For 14 crystals that contain gallium the table gives density, minimum direct gap and mean nearest-neighbour distance. The numbers were calculated with WC, run in GPAW.

```
crystal	density (g/cm³)	minimum direct gap (eV)	mean nearest-neighbour distance (Å)
ZnGaInTe4 (I-4)	5.85	0.939	2.665
Ga4InAs5 (I-4)	5.33	0.154	2.480
NaGa2AgTe4 (I-4)	5.11	0.696	2.688
GaAlSb2 (R3m)	4.90	0.315	2.652
Ga2AsP (P-4m2)	4.68	0.926	2.405
Al2GaSb3 (P3m1)	4.68	0.518	2.656
AlGaBAs3 (P3m1)	4.64	0.196	2.269
GaInP2 (R3m)	4.47	0.626	2.415
Al2GaAs3 (P3m1)	4.20	1.038	2.460
AlGa3AsP3 (Cm)	3.97	1.401	2.382
SrLiGaP2 (I-4m2)	3.85	0.838	2.619
AlGa2P3 (I-4m2)	3.49	1.708	2.370
GaPO4 (I-4)	2.98	4.789	1.604
Al2GaP3 (P3m1)	2.92	2.017	2.369
```

The minimum direct gap spans from Ga4InAs5, at 0.154 eV, to GaPO4, at 4.789 eV. On the whole, the crystals with a higher density are the ones with a smaller minimum direct gap. Compare ZnGaInTe4 and AlGaBAs3. The density of ZnGaInTe4 is higher (5.85 g/cm³ against 4.64 g/cm³), but its minimum direct gap is larger (0.939 eV against 0.196 eV). Swap one element for the next one down the group and the minimum direct gap goes down: Al2GaP3 2.017 eV, Al2GaAs3 1.038 eV, Al2GaSb3 0.518 eV. For the 7 crystals that contain phosphorus, the mean minimum direct gap comes to 1.758 eV. The others average 0.551 eV.